Maximum gap near the Fermi level and maximum atomic spin moment of point defects in crystals that contain germanium

I ran LDA calculations in SIESTA 5.4.2 for 6 point defects in crystals that contain germanium, and the table collects the resulting maximum gap near the Fermi level and maximum atomic spin moment.

\begin{tabular}{lrrrr}
\hline
crystal & crystal structure & defect & max. gap near the Fermi level (eV) & max. spin moment of an atom (μB) \\
\hline
SrLi2GeS4 & I-42m & 6.25\% Cl, +0.8\% biaxial strain in the (001) plane & 1.294 & 0.29 \\
Mg4GeSnO8 & P3m1 & Ag-doped, cell of 28 atoms & 0.698 & 0.47 \\
Si5GeN8 & I-4 & Si vacancy (site 1 of 2), cell of 27 atoms & 2.756 & 0.51 \\
SiGeN2O & P2\_1 & 16.7\% B & 3.733 & 0.32 \\
Ge3N4 & P31c & C-doped, cell of 28 atoms & 1.551 & 0.75 \\
Si3GeO8 & C2 & Si vacancy (site 2 of 2), cell of 23 atoms & 2.677 & 0.91 \\
\hline
\end{tabular}

The largest maximum atomic spin moment in the table belongs to the Si vacancy in Si3GeO8 (0.91 μB), and the smallest to SrLi2GeS4 with 6.25% Cl (0.29 μB). In this table there is no clear relation between the maximum atomic spin moment and the maximum gap near the Fermi level.